## Films with (100) faces: band gap, ionisation energy and electron affinity

We look at 14 films with (100) faces. The table gives their band gap, ionisation energy and electron affinity. The values were calculated in GPAW with HSE06@PBE. Structure relaxation was done earlier, with r2SCAN.

| crystal | crystal structure | film | band gap (eV) | ionisation energy (eV) | electron affinity (eV) |
|---|---|---|---|---|---|
| Pb2SeS(100) | P4/nmm | 4.3 Å | 2.2 | 5.2 | 2.994 |
| Si3Sn(100) | C2/m | 13.2 Å, H-capped | 1.4 | 5.0 | 3.510 |
| HfSnO4(100) | P2_1/m | 11.3 Å | 3.7 | 8.2 | 4.438 |
| Al2O3(100) | C2/m | 11.6 Å | 6.3 | 8.2 | 1.972 |
| ZrSO(100) | P4/nmm | 7.2 Å | 3.0 | 6.4 | 3.444 |
| KAuS(100) | Cmcm | 12.5 Å | 3.0 | 5.1 | 2.160 |
| Cs2S3(100) | Cmc2_1 | 7.6 Å | 2.7 | 4.8 | 2.043 |
| SiGeO4(100) | P2_1 | 13.0 Å | 3.4 | 8.2 | 4.854 |
| GeSnO4(100) | I-4m2 | 5.8 Å | 3.0 | 7.7 | 4.764 |
| Al2B3As5(100) | C2 | 4.1 Å | 0.7 | 4.8 | 4.026 |
| MgZn2Te3(100) | Imm2 | 10.9 Å | 2.7 | 5.8 | 3.140 |
| BSbO4(100) | I-4 | 12.0 Å | 4.2 | 7.7 | 3.536 |
| InAgS2(100) | Pna2_1 | 10.5 Å | 1.9 | 6.5 | 4.630 |
| InCl(100) | Cmcm | 4.3 Å | 3.3 | 6.0 | 2.746 |

Al2O3(100) has the largest band gap in the table, 6.3 eV. The smallest band gap belongs to Al2B3As5(100), with 0.7 eV. Sort the crystals by band gap. The ionisation energy then mostly grows as well. So a larger band gap tends to mean a higher ionisation energy. Not every pair follows the trend. Take KAuS(100) and InAgS2(100), with a band gap of 3.0 eV and 1.9 eV. The ionisation energy values are 5.1 eV and 6.5 eV. So the ionisation energy of KAuS(100) is lower, against the trend. On average, the band gap is 3.9 eV for the crystals that contain oxygen, of which there are 6. It is 2.2 eV for the rest.